## Minimum direct gaps across crystals that contain magnesium

I ran rVV10 calculations in VASP 6.6.1 for 6 crystals that contain magnesium. The table gives their minimum direct gaps. The crystal structures had been relaxed beforehand with PBEsol, a different method from the one used here. The mean atomic mass column comes straight from the formula, not from any calculation.

| crystal | structure | minimum direct gap (eV) | mean atomic mass (u) |
|---|---|---|---|
| MgF2 | rutile | 6.74 | 20.8 |
| K2MgCl2F2 | I4/mmm | 4.88 | 30.2 |
| MgSc2O4 | spinel | 3.87 | 25.5 |
| Mg2SnO4 | spinel | 2.03 | 33.0 |
| MgS2 | R-3m | 1.12 | 29.5 |
| MgSc2Se4 | spinel | 1.01 | 61.4 |

Crystals with a higher mean atomic mass mostly have a smaller minimum direct gap. It is a tendency, not a strict rule. Compare K2MgCl2F2 with MgSc2O4. K2MgCl2F2 has the higher mean atomic mass of the two, 30.2 u against 25.5 u. Its minimum direct gap is still larger, 4.88 eV against 3.87 eV. The minimum direct gap of MgF2 is the largest here, 6.74 eV. The minimum direct gap of MgSc2Se4 is the smallest, 1.01 eV.